# Calculated surface energy and mean nearest-neighbour distance for films with (10-10) faces that contain silicon

Below are surface energy and mean nearest-neighbour distance for 13 films with (10-10) faces that contain silicon. All numbers come from MACE-MPA-0 calculations run in MACE.

```
crystal            crystal structure    film  surface energy (J/m²)  mean nearest-neighbour distance (Å)
YAgSi(10-10)                   P-62m   6.0 Å                    1.4                               2.7701
HfSi(10-10)                NiAs type  15.9 Å                    1.4                               2.6829
Al2Si(10-10)               CdI2 type  17.2 Å                    0.7                               2.6684
MgScPtSi(10-10)               P6_3mc  11.2 Å                    1.2                               2.5747
Zr3VRu3Si2(10-10)              P-62m   5.7 Å                    2.4                               2.5679
Pd6SiGe2(10-10)                P-62m   5.8 Å                    1.2                               2.4968
TiCoSi(10-10)                  P-62m  15.5 Å                    2.7                               2.4092
NiPdSi(10-10)                  P-62m  10.6 Å                    1.7                               2.3500
AlCo2Si2(10-10)                P-3m1  10.2 Å                    2.1                               2.2684
ZrSiC2(10-10)                 P6_3mc   8.6 Å                    0.7                               1.9175
K2Si2Pb2O7(10-10)                P-3  14.9 Å                    0.4                               1.9038
TaSiC2(10-10)                 P6_3mc   5.6 Å                    1.5                               1.8852
SiO2(10-10)                      R32   4.6 Å                    1.1                               1.6197
```

The mean nearest-neighbour distance and the surface energy do not follow each other in any clear way here. K2Si2Pb2O7(10-10) and TaSiC2(10-10) have nearly the same mean nearest-neighbour distance (1.9038 Å and 1.8852 Å) but clearly different surface energies: 0.4 J/m² and 1.5 J/m².